Summary of maximum zone-centre phonon frequency without LO shift, shear modulus and longitudinal speed of sound for crystals of three elements

Listed below are 10 crystals of three elements together with their maximum zone-centre phonon frequency without LO shift, shear modulus and longitudinal speed of sound. These values were obtained from MACE-MPA-0 calculations in MACE.

| crystal | structure | max. phonon at Γ, no LO shift (cm⁻¹) | shear modulus (GPa) | longitudinal speed of sound (km/s) |
|---|---|---|---|---|
| La3ScN | Pm-3m | 187 | 30.0 | 3.946 |
| AlNiCu2 | P3m1 | 315 | 52.4 | 5.351 |
| Pt2SiGe | P2_1/m | 352 | 56.3 | 4.388 |
| AlW4C3 | P6_3/mmc | 537 | 105.6 | 5.410 |
| Ti5NbN6 | C2/m | 581 | 149.8 | 8.783 |
| NiSbO3 | R3 | 602 | 57.5 | 6.027 |
| Zr5Hf3N8 | P-6m2 | 606 | 147.1 | 6.801 |
| RhIrO4 | Cmmm | 631 | 73.4 | 5.931 |
| HfVO4 | Pc | 657 | 66.2 | 6.152 |
| FeCoB2 | Amm2 | 717 | 150.6 | 7.840 |

In general, crystals with a higher maximum zone-centre phonon frequency without LO shift also have a higher longitudinal speed of sound, although the relation is not strict. The tendency is not followed by RhIrO4 and Ti5NbN6. Here RhIrO4 has the higher maximum zone-centre phonon frequency without LO shift, 631 cm⁻¹ compared with 581 cm⁻¹, while its longitudinal speed of sound of 5.931 km/s is lower than the value of 8.783 km/s for Ti5NbN6. Separating the 3 crystals that contain oxygen from the rest gives mean maximum zone-centre phonon frequencies without LO shift of 630 cm⁻¹ and 471 cm⁻¹, respectively. Of the crystals in the table, FeCoB2 has the highest maximum zone-centre phonon frequency without LO shift, at 717 cm⁻¹, and La3ScN has the lowest, at 187 cm⁻¹.